# Crystals with the zinc-blende structure: band gaps

Using r2SCAN in GPAW 26.7.0, we calculated the band gaps of 17 crystals with the zinc-blende structure, and the results are listed below. The structures used here had been relaxed beforehand with a different method, PBE. For mean atomic mass, the formula is all that is needed, so this column is not a calculated property.

```
crystal  band gap (eV)  mean atomic mass (u)
BN                 5.0                  12.4
NaI                4.4                  74.9
BeS                3.6                  20.5
AlP                2.0                  29.0
GaP                1.9                  50.3
AlAs               1.9                  51.0
SiC                1.8                  20.0
ZnO                1.1                  40.7
SiGe               0.8                  50.4
SiSn               0.7                  73.4
TiGe               0.4                  60.2
GaSb               0.1                  95.7
HgTe               0.0                 164.1
AgS                0.0                  70.0
AgSe               0.0                  93.4
GaBi               0.0                 139.4
AgTe               0.0                 117.7
```

In most cases, the crystals with a higher mean atomic mass show a smaller band gap. Counterexample: NaI, mean atomic mass 74.9 u, band gap 4.4 eV, against ZnO, mean atomic mass 40.7 u, band gap 1.1 eV. The mean atomic mass is higher for NaI, the band gap larger.

The same happens with GaSb and AgS: GaSb has a higher mean atomic mass than AgS (95.7 u vs. 70.0 u) but a larger band gap (0.1 eV vs. 0.0 eV). Of the crystals listed, 3 contain silver. Their mean band gap is 0.0 eV, while the others have a mean of 1.7 eV.